The table below gives the density of states near the Fermi level and net spin moment per atom of 14 films that contain chromium, all calculated with PBEsol in VASP 6.6.1.

| crystal | crystal structure | film | DOS within 0.2 eV of the Fermi level (states/eV per atom) | net moment per atom (μB) |
|---|---|---|---|---|
| CrAlCo2(110) | Heusler | 4.0 Å | 1.1 | 0.000 |
| CrB2(10-11) | P6/mmm | 3.9 Å | 0.5 | 0.237 |
| NbCrC2(001) | – | 9 Å, Cr at the surface | 0.6 | 0.407 |
| CrPtTe4(10-10) | P-3m1 | 13.7 Å | 0.5 | 0.436 |
| CrMoSn4(0001) | – | 10 Å, Mo at the surface | 0.8 | 0.484 |
| Cr2CuAg3O4(10-10) | – | 10 Å, Cu at the surface | 0.3 | 0.541 |
| TiCrSb2(10-10) | – | 14 Å, Sb at the surface | 0.6 | 0.615 |
| CrPdSb2(10-10) | – | 7 Å, Sb at the surface | 0.5 | 0.764 |
| CrPtSb2(10-10) | – | 7 Å, Sb at the surface | 0.5 | 0.797 |
| ZnCrTe2(11-20) | R-3m | 7.9 Å | 0.4 | 0.971 |
| CrSn2(0001) | – | 10 Å, Cr at the surface | 0.8 | 0.976 |
| CrCdTe2(010) | R3m | 6.7 Å | 0.4 | 1.000 |
| Cr2SbTe(11-20) | P-6m2 | 8.0 Å | 0.6 | 1.589 |
| MnCrNiPd(110) | – | 8 Å, Cr at the surface | 1.2 | 2.035 |

- The net spin moment per atom is largest for MnCrNiPd(110) (2.035 μB) and smallest for CrAlCo2(110) (0.000 μB).
- The density of states near the Fermi level does not follow the net spin moment per atom in any clear way in this set.
- For ZnCrTe2(11-20) and CrSn2(0001), the net spin moment per atom hardly differs (0.971 μB, 0.976 μB), while the density of states near the Fermi level does (0.4 states/eV per atom, 0.8 states/eV per atom).